We calculated the minimum optical phonon frequency, formation energy and density of states near the Fermi level of 6 crystals that contain tantalum with AM05, using VASP 6.6.1, and the results are listed below.

```
crystal	min. optical phonon at Γ (cm⁻¹)	formation energy (eV/atom)	DOS within 0.2 eV of the Fermi level (states/eV per atom)
TaNi2Si2 (I4/mmm)	139.6	-0.61	0.5
TiTaRu2 (P4/mmm)	130.8	-0.52	0.8
TiTaMo2 (P4mm)	124.6	-0.08	1.0
TiTaW2 (P4mm)	111.6	-0.01	1.1
TaNbRu2 (P4/mmm)	109.9	-0.25	0.9
TiTaNb2 (P4mm)	96.6	0.04	1.6
```

The highest minimum optical phonon frequency in the table belongs to TaNi2Si2 (139.6 cm⁻¹). The lowest minimum optical phonon frequency belongs to TiTaNb2 (96.6 cm⁻¹). If you compare pairs of crystals, the one with the higher minimum optical phonon frequency mostly has the lower formation energy. Compare TiTaMo2 with TaNbRu2: TiTaMo2 has a higher minimum optical phonon frequency (124.6 cm⁻¹ versus 109.9 cm⁻¹), and still its formation energy of −0.08 eV/atom is higher than the −0.25 eV/atom of TaNbRu2.